# Computed density of states near the Fermi level and work function for films that contain carbon

The density of states near the Fermi level and work function in this table rest on calculations with LDA in VASP 6.6.1 and cover 12 films that contain carbon.

```
crystal,crystal structure,film,DOS within 0.2 eV of the Fermi level (states/eV per atom),work function (eV)
SiGe2C(11-20),R3m,8.8 Å,0.32,4.785
TaC(110),zinc blende,11.8 Å,0.40,4.407
HfC(001),rock salt,6.9 Å,0.17,4.210
HfTi2CN2(10-10),P-3m1,10.6 Å,0.37,4.200
TiMo3C2N2(11-20),P-3m1,7.1 Å,0.58,4.190
TiVCN(11-20),R3m,8.8 Å,0.42,4.089
Sc3CoC4(100),Immm,8.4 Å,0.60,4.065
ZrHf2C3(001),Immm,4.9 Å,0.52,3.958
Ta2Nb4C3(110),C2/m,11.9 Å,0.56,3.895
Zr2AlC(11-20),P6_3/mmc,4.9 Å,0.80,3.742
TaNb2CN2(001),Immm,14.0 Å,0.45,3.716
RbC8(10-10),P6/mmm,12.8 Å,0.54,3.317
```

No crystal here exceeds Zr2AlC(11-20) in density of states near the Fermi level (0.80 states/eV per atom), and none falls below HfC(001) (0.17 states/eV per atom). Crystals with a larger work function tend to have a lower density of states near the Fermi level, though not in every case.

Against the trend, the density of states near the Fermi level of TiMo3C2N2(11-20) is higher than that of TaNb2CN2(001), 0.58 states/eV per atom against 0.45 states/eV per atom, although its work function is larger, 4.190 eV against 3.716 eV. Likewise, Sc3CoC4(100) has a larger work function than RbC8(10-10) (4.065 eV against 3.317 eV) and still a higher density of states near the Fermi level (0.60 states/eV per atom against 0.54 states/eV per atom). The work function hardly differs between HfC(001) and TiMo3C2N2(11-20), at 4.210 eV and 4.190 eV, while the density of states near the Fermi level differs clearly, at 0.17 states/eV per atom and 0.58 states/eV per atom. The 3 crystals that contain hafnium have a mean density of states near the Fermi level of 0.35 states/eV per atom, the others a mean of 0.52 states/eV per atom.